The table lists the maximum atomic spin moment and gap between filled and empty levels of 6 point defects in crystals that contain germanium, calculated with LDA in the unnamed plane-wave code.

| crystal | crystal structure | defect | max. spin moment of an atom (μB) | gap between filled and empty levels (eV) |
|---|---|---|---|---|
| Ba3GeO5 | I4/mcm | Ba vacancy (8-fold site), cell of 35 atoms | 0.493 | 0.00 |
| SiGe3 | C2/m | Mn-doped, cell of 48 atoms | 2.651 | 0.00 |
| ZnCu2GeSe4 | I-4 | 25% Mn | 3.489 | 0.00 |
| ZrSiGe2O8 | C2/m | Bi-doped, cell of 48 atoms | 0.138 | 0.04 |
| Si5GeN8 | I-4 | Si vacancy (site 1 of 2), cell of 55 atoms | 0.413 | 0.24 |
| ZrGeO4 | F222 | As-doped, +1.5% biaxial strain in the (110) plane, cell of 30 atoms | 0.315 | 0.38 |

The table shows a broad inverse relation between gap between filled and empty levels and maximum atomic spin moment: a larger gap between filled and empty levels usually accompanies a smaller maximum atomic spin moment. Counter to this, the Si vacancy in Si5GeN8 combines a larger gap between filled and empty levels than Bi-doped ZrSiGe2O8 (0.24 eV against 0.04 eV) with a larger maximum atomic spin moment (0.413 μB against 0.138 μB).